Calculated band gaps of crystals of space group C2/m that contain selenium

We calculate band gaps for 12 crystals of space group C2/m that contain selenium with r2SCAN, using VASP, and list them below. The geometries are those relaxed beforehand with r2SCAN+D3(BJ). The formula alone fixes the mean atomic mass, so no calculation enters that column.

```
crystal    band gap (eV)  mean atomic mass (u)
AlSe               1.547                 52.98
Mo2SeS3            0.914                 61.18
Sn2SeS3            1.436                 68.76
GaSe               1.065                 74.35
GeSn2Se6           0.530                 87.10
ZrHfSe3S           0.610                 89.78
In4Se3S            0.975                 91.03
InSbSe3            0.000                 94.70
InSe               1.368                 96.90
NbWSe4             0.000                 98.77
Sb2AsTeSe          0.000                105.00
TiPt3Se8           0.000                105.41
```

Crystals with a higher mean atomic mass tend to have a smaller band gap. Compare InSe with GeSn2Se6: the mean atomic mass of InSe is higher at 96.90 u (against 87.10 u), but its band gap of 1.368 eV is larger than the 0.530 eV of GeSn2Se6. With almost equal mean atomic masses (96.90 u and 98.77 u), InSe and NbWSe4 still differ clearly in band gap: 1.368 eV against 0.000 eV.